# Calculated band gap, ionisation energy and electron affinity of films with (10-10) faces that contain oxygen

For 6 films with (10-10) faces that contain oxygen, band gap, ionisation energy and electron affinity were calculated with PBE in VASP and are tabulated below. Relaxation of the structures was done earlier with PBEsol.

| crystal | crystal structure | film | band gap (eV) | ionisation energy (eV) | electron affinity (eV) |
|---|---|---|---|---|---|
| Mg3ZnO4(10-10) | – | 12 Å, Zn at the surface | 2.175 | 5.74 | 3.6 |
| Al2GaInO6(10-10) | P-3m1 | 5.5 Å | 1.747 | 6.27 | 4.5 |
| SiO2(10-10) | P3_121 | 10.0 Å | 3.859 | 7.81 | 4.0 |
| AlInO3(10-10) | P6_3/mmc | 11.3 Å | 1.360 | 5.54 | 4.2 |
| ZnO(10-10) | wurtzite | 11.2 Å | 0.910 | 5.77 | 4.9 |
| MgO(10-10) | – | 12 Å, Mg at the surface | 3.139 | 5.30 | 2.2 |

Where the electron affinity is larger, the band gap is usually smaller. An exception: Al2GaInO6(10-10) has the larger electron affinity (4.5 eV against 4.2 eV for AlInO3(10-10)) but a larger band gap (1.747 eV against 1.360 eV). The largest band gap belongs to SiO2(10-10) (3.859 eV), the smallest to ZnO(10-10) (0.910 eV).